**Calculated mean nearest-neighbour distance, band gap and lattice parameter b of crystals of space group Fmm2 that contain sulfur**

We calculated the mean nearest-neighbour distance, band gap and lattice parameter b of 10 crystals of space group Fmm2 that contain sulfur with r2SCAN in GPAW. The table collects the results.

| crystal | mean nearest-neighbour distance (Å) | band gap (eV) | b (Å) |
|---|---|---|---|
| GaAgHg2Se2S2 | 2.4383 | 0.350 | 8.472 |
| Cs4Ge3S3 | 2.8366 | 0.000 | 10.385 |
| K2HgSnTe2S2 | 2.6967 | 0.186 | 9.093 |
| ZnAu2GeSe2S2 | 2.3674 | 0.000 | 7.991 |
| ZnAg2GeSe2S2 | 2.3700 | 0.411 | 7.863 |
| ZnCu2GeSe2S2 | 2.3144 | 0.381 | 7.728 |
| Na2HgSnTe2S2 | 2.6136 | 0.277 | 8.989 |
| Ga4TeSeS2 | 2.5286 | 0.261 | 10.904 |
| Li2ZnGeSe2S2 | 2.3309 | 1.669 | 7.748 |
| Ag2HgSnTe2S2 | 2.5827 | 0.000 | 8.901 |

The lattice parameter b is largest for Ga4TeSeS2 (10.904 Å) and smallest for ZnCu2GeSe2S2 (7.728 Å). A larger lattice parameter b mostly goes with a larger mean nearest-neighbour distance. One exception is Ga4TeSeS2, whose lattice parameter b (10.904 Å) is larger than that of K2HgSnTe2S2 (9.093 Å) while its mean nearest-neighbour distance (2.5286 Å) is smaller than that of K2HgSnTe2S2 (2.6967 Å). For the 4 crystals that contain zinc, the mean lattice parameter b is 7.832 Å, compared with 9.457 Å for the rest. In the series ZnCu2GeSe2S2 7.728 Å, ZnAg2GeSe2S2 7.863 Å, ZnAu2GeSe2S2 7.991 Å, one element moves down its group and the lattice parameter b increases at each step.